In this example, 7 crystals that contain zinc are compared. Their degree of spin polarisation near the Fermi level, density of states near the Fermi level and net spin moment per atom were calculated with PBE, using CP2K 2026.2. For the relaxation of the crystal structures, which was done before these calculations, LDA had been used. No calculation is needed for the mean atomic mass, since it follows from the formula of each crystal.

```
crystal,mean atomic mass (u),degree of spin polarisation (%),DOS within 0.2 eV of the Fermi level (states/eV per atom),net moment per atom (μB)
MnZn2Ni (P4/mmm),61.10,41,0.581,0.703
Mn6ZnGaN2 (Fm-3m),49.27,30,0.683,0.721
NaMn6ZnN2 (P4/mmm),44.60,29,0.750,1.052
Mn6ZnCuN2 (P4/mmm),48.66,20,0.860,0.900
Mn6ZnInN2 (P4/mmm),53.78,18,0.725,0.804
Mn6ZnAgN2 (P4/mmm),53.09,12,0.721,1.076
Mn6ZnAuN2 (P4/mmm),62.00,1,0.709,1.080
```

In general, the degree of spin polarisation near the Fermi level tends to be lower where the net spin moment per atom is larger. This is a tendency, not a strict rule. The trend does not hold everywhere. Compared with Mn6ZnInN2, NaMn6ZnN2 has a larger net spin moment per atom (1.052 μB against 0.804 μB), but its degree of spin polarisation near the Fermi level is higher (29 % against 18 %). A single element is replaced by the next one down its group in the series Mn6ZnCuN2 0.900 μB, Mn6ZnAgN2 1.076 μB, Mn6ZnAuN2 1.080 μB. At each step, the net spin moment per atom rises. The largest net spin moment per atom in the table is found for Mn6ZnAuN2 (1.080 μB), and the smallest net spin moment per atom for MnZn2Ni (0.703 μB).